**Calculated density of states near the Fermi level and work function of films with (100) faces**

We calculated the density of states near the Fermi level and work function of 11 films with (100) faces. The calculations used r2SCAN+SOC and were run in the unnamed code. These calculations start from structures relaxed with a different method, PBEsol.

```
crystal        crystal structure    film  DOS within 0.2 eV of the Fermi level (states/eV per atom)  work function (eV)
W3Si4Ge2(100)               C2/m  11.9 Å                                                        0.3                4.75
LaSi2(100)              I4_1/amd   6.4 Å                                                        0.6                3.51
Zr3Hf2N5(100)               C2/m   9.3 Å                                                        0.3                3.94
Ta2CN(100)                  Imm2   7.4 Å                                                        0.5                4.48
TaMo2(100)                  Fmmm   9.5 Å                                                        0.9                3.90
TiW(100)                    Cmmm   9.4 Å                                                        1.3                3.81
ZrTaCu(100)                 I4mm   8.6 Å                                                        0.9                3.83
ZrTiSi2(100)              Pmn2_1   3.7 Å                                                        0.6                4.05
YRu2P2(100)               I4/mmm   8.0 Å                                                        0.5                4.23
SrRu2As2(100)             I4/mmm   6.2 Å                                                        0.5                3.92
TlCu2Se2(100)             I4/mmm   7.6 Å                                                        0.5                5.18
```

The largest work function belongs to TlCu2Se2(100), at 5.18 eV. The smallest belongs to LaSi2(100), at 3.51 eV. As a tendency, the density of states near the Fermi level is lower in crystals whose work function is larger.

Compare Ta2CN(100) with Zr3Hf2N5(100). The work function is 4.48 eV for Ta2CN(100) and 3.94 eV for Zr3Hf2N5(100). The density of states near the Fermi level is 0.5 states/eV per atom for Ta2CN(100) and 0.3 states/eV per atom for Zr3Hf2N5(100), so it is higher for the crystal with the larger work function. TaMo2(100) and LaSi2(100) also break the trend. TaMo2(100) has the larger work function (3.90 eV against 3.51 eV), but its density of states near the Fermi level is higher (0.9 states/eV per atom against 0.6 states/eV per atom). Compare Zr3Hf2N5(100) (work function 3.94 eV, density of states near the Fermi level 0.3 states/eV per atom) with TaMo2(100) (work function 3.90 eV, density of states near the Fermi level 0.9 states/eV per atom). The work functions nearly match, the densities of states near the Fermi level do not.